Computed formation energy, density and mean nearest-neighbour distance for crystals of space group P-6m2 that contain selenium

For 12 crystals of space group P-6m2 that contain selenium, I ran LDA calculations in SIESTA 5.4.2 and collected the formation energy, density and mean nearest-neighbour distance in the table below. The mean atomic mass is not a calculated result. It follows directly from the chemical formula.

| crystal | formation energy (eV/atom) | density (g/cm³) | mean nearest-neighbour distance (Å) | mean atomic mass (u) |
|---|---|---|---|---|
| ScNbSe4 | -0.9853 | 5.7 | 2.636 | 75.62 |
| Sc2GaInSe6 | -0.9425 | 5.0 | 2.608 | 74.83 |
| TaNbW2Se4S4 | -0.9397 | 7.9 | 2.492 | 90.47 |
| WMoSe2S2 | -0.9026 | 7.6 | 2.459 | 83.64 |
| TiMoTe2Se2 | -0.5801 | 6.9 | 2.644 | 92.83 |
| TaSnSe4 | -0.4145 | 7.6 | 2.670 | 102.59 |
| GaTlSeS | -0.4065 | 6.4 | 2.513 | 96.28 |
| CdPbSe2 | -0.2348 | 6.2 | 2.694 | 119.39 |
| NaGaTeSe | -0.1925 | 4.3 | 2.624 | 74.82 |
| HgPbSe2 | -0.1269 | 7.3 | 2.717 | 141.43 |
| Sn2Te3Se | -0.0974 | 6.8 | 2.979 | 116.53 |
| GaAuSe2 | 0.1713 | 6.9 | 2.528 | 106.16 |

The extremes of the formation energy are GaAuSe2 at 0.1713 eV/atom and ScNbSe4 at -0.9853 eV/atom. There is a tendency for the formation energy to be higher where the mean atomic mass is higher.

An exception to this is TaNbW2Se4S4 compared with NaGaTeSe. Its mean atomic mass is higher (90.47 u against 74.82 u), and still its formation energy (-0.9397 eV/atom) is lower than that of NaGaTeSe (-0.1925 eV/atom). The 3 crystals that contain sulfur have a mean formation energy of -0.7496 eV/atom, against -0.3781 eV/atom for the rest. A close match in mean atomic mass does not mean a close formation energy. Sc2GaInSe6 and NaGaTeSe have 74.83 u and 74.82 u, but -0.9425 eV/atom and -0.1925 eV/atom.